Minimum direct gap, electron affinity, surface energy and ionisation energy across a set of films that contain gallium

The table below lists the minimum direct gap, electron affinity, surface energy and ionisation energy of 16 films that contain gallium. All values were calculated with LDA in Quantum ESPRESSO 7.5.

| crystal | crystal structure | film | minimum direct gap (eV) | electron affinity (eV) | surface energy (J/m²) | ionisation energy (eV) |
|---|---|---|---|---|---|---|
| GaAlN2(11-20) | P3m1 | 9.4 Å | 2.41 | 3.7 | 2.316 | 6.07 |
| Ga3AlN4(010) | Cm | 6.3 Å | 2.16 | 4.0 | 2.201 | 6.12 |
| Sc3Ga2N5(100) | C2/m | 7.0 Å | 1.00 | 4.0 | 1.812 | 5.03 |
| GaInN2(11-20) | P3m1 | 10.0 Å | 0.77 | 4.9 | 1.549 | 5.65 |
| MgGaInO4(11-20) | R3m | 6.6 Å | 1.97 | 4.5 | 1.387 | 6.39 |
| GaInO3(0001) | R-3 | 18.6 Å | 1.85 | 4.6 | 1.381 | 6.46 |
| GaCu2BSe4(100) | I-4 | 10.7 Å | 0.42 | 5.3 | 1.050 | 5.49 |
| BeGaAgS3(100) | P-1 | 9.7 Å | 0.69 | 5.4 | 0.992 | 5.97 |
| GaCuO2(10-10) | P6_3/mmc | 12.7 Å | 1.32 | 4.5 | 0.968 | 5.32 |
| GaAl3As4(11-20) | R3m | 6.0 Å | 0.32 | 5.2 | 0.922 | 5.44 |
| GaBP2(11-20) | R3m | 7.0 Å | 0.99 | 4.9 | 0.900 | 5.57 |
| GaP(11-20) | wurtzite | 7.6 Å | 1.78 | 4.1 | 0.888 | 5.71 |
| AlGaO3(100) | C2/m | 5.8 Å | 3.20 | 3.9 | 0.876 | 7.08 |
| AlGaInAs3(11-20) | P3m1 | 8.1 Å | 1.25 | 4.3 | 0.717 | 5.27 |
| GaSb(110) | zinc blende | 12.8 Å | 0.66 | 4.3 | 0.648 | 4.65 |
| AlGaPN(11-20) | P3m1 | 3.5 Å | 2.44 | 3.4 | 0.586 | 5.78 |

Among these crystals, the minimum direct gap is largest for AlGaO3(100) (3.20 eV) and smallest for GaAl3As4(11-20) (0.32 eV). When the crystals are compared, those with a larger minimum direct gap usually show a smaller electron affinity, though there may be exceptions. MgGaInO4(11-20) and Sc3Ga2N5(100) go against this tendency. MgGaInO4(11-20) has the larger minimum direct gap of the two (1.97 eV against 1.00 eV), but its electron affinity (4.5 eV) is larger than that of Sc3Ga2N5(100) (4.0 eV). Likewise, GaInO3(0001) does not follow the pattern when it is compared with GaSb(110). With 1.85 eV for GaInO3(0001) and 0.66 eV for GaSb(110), GaInO3(0001) has the larger minimum direct gap, but its electron affinity is larger (4.6 eV against 4.3 eV). A mean minimum direct gap of 2.08 eV is found for the 4 crystals that contain oxygen, while the other crystals have a mean of 1.24 eV. Sc3Ga2N5(100) and GaBP2(11-20) have nearly the same minimum direct gap (1.00 eV and 0.99 eV), but their electron affinity is clearly different, 4.0 eV for Sc3Ga2N5(100) and 4.9 eV for GaBP2(11-20).